## Poisson's ratio and bulk modulus for a set of crystals of three elements

For 15 crystals of three elements, Poisson's ratio and bulk modulus were computed with the unnamed plane-wave code at the PBEsol level and are collected below.

| crystal | Poisson's ratio | bulk modulus (GPa) |
|---|---|---|
| SrMgO2 (P4/mmm) | 0.230 | 111.9 |
| Ga2BP3 (Cmc2_1) | 0.222 | 106.4 |
| TiVGe2 (Imm2) | 0.381 | 142.8 |
| AgPdSn (I4/mmm) | 0.373 | 120.5 |
| CuRuMo2 (P4mm) | 0.390 | 264.0 |
| ZnHgSe2 (Pmn2_1) | 0.343 | 56.5 |
| NiPtMo2 (Pmm2) | 0.305 | 283.8 |
| AsNO (I2_12_12_1) | 0.230 | 39.9 |
| Ta3AlC (Pm-3m) | 0.462 | 220.5 |
| InCuSe2 (P-4m2) | 0.342 | 63.6 |
| ZnCdSe2 (P3m1) | 0.343 | 56.3 |
| ZrNbN2 (P4/nmm) | 0.284 | 293.3 |
| TaCo2Ir (P4/mmm) | 0.265 | 297.9 |
| SrPb2F6 (P-3m1) | 0.340 | 74.9 |
| Cu2AgRh (P3m1) | 0.345 | 176.4 |

We see no systematic dependence of bulk modulus on Poisson's ratio here. ZnCdSe2 and Cu2AgRh have nearly equal Poisson's ratios (0.343 and 0.345) but clearly different bulk moduli (56.3 GPa and 176.4 GPa). With 297.9 GPa, the bulk modulus of TaCo2Ir is the highest in the set. At the other end, AsNO has 39.9 GPa. A mean bulk modulus of 58.8 GPa is found for the 3 crystals that contain selenium. The remaining crystals average 177.7 GPa.